# Crystals of two elements: minimum optical phonon frequency, mean nearest-neighbour distance and maximum zone-centre phonon frequency without LO shift

Listed below are 11 crystals of two elements with their minimum optical phonon frequency, mean nearest-neighbour distance and maximum zone-centre phonon frequency without LO shift, as computed with WC in SIESTA.

```
crystal     structure  min. optical phonon at Γ (cm⁻¹)  mean nearest-neighbour distance (Å)  max. phonon at Γ, no LO shift (cm⁻¹)
Ag2S            Pn-3m                              -27                               2.3256                                   385
SnPb             Pmma                               13                               2.9013                                   167
MgF2           rutile                               52                               1.9959                                   510
LaIn3      Cu3Au type                               67                               3.3388                                   139
NiAu3      Cu3Au type                              102                               2.8012                                   200
Zn2Ge    antifluorite                              164                               2.5739                                   168
LiGa            Fd-3m                              184                               2.6835                                   381
MgO2             Pa-3                              215                               1.6967                                   891
MgC2           I4/mmm                              223                               1.5899                                  1863
CaC2              P-1                              227                               1.7096                                  1835
AlN          wurtzite                              235                               1.8960                                   717
```

- The mean nearest-neighbour distance ranges from 1.5899 Å for MgC2 to 3.3388 Å for LaIn3.
- Where the mean nearest-neighbour distance is larger, the maximum zone-centre phonon frequency without LO shift is mostly lower.
- Contrary to this tendency, the maximum zone-centre phonon frequency without LO shift of NiAu3 (200 cm⁻¹) is higher than that of Zn2Ge (168 cm⁻¹), even though the mean nearest-neighbour distance of NiAu3 (2.8012 Å) is larger than that of Zn2Ge (2.5739 Å).
- Although their mean nearest-neighbour distance is almost equal, 1.6967 Å for MgO2 and 1.7096 Å for CaC2, the two differ clearly in maximum zone-centre phonon frequency without LO shift: 891 cm⁻¹ against 1835 cm⁻¹.

In the table of phonon frequencies, negative values denote imaginary frequencies. An imaginary frequency indicates that the structure is not stable in this form.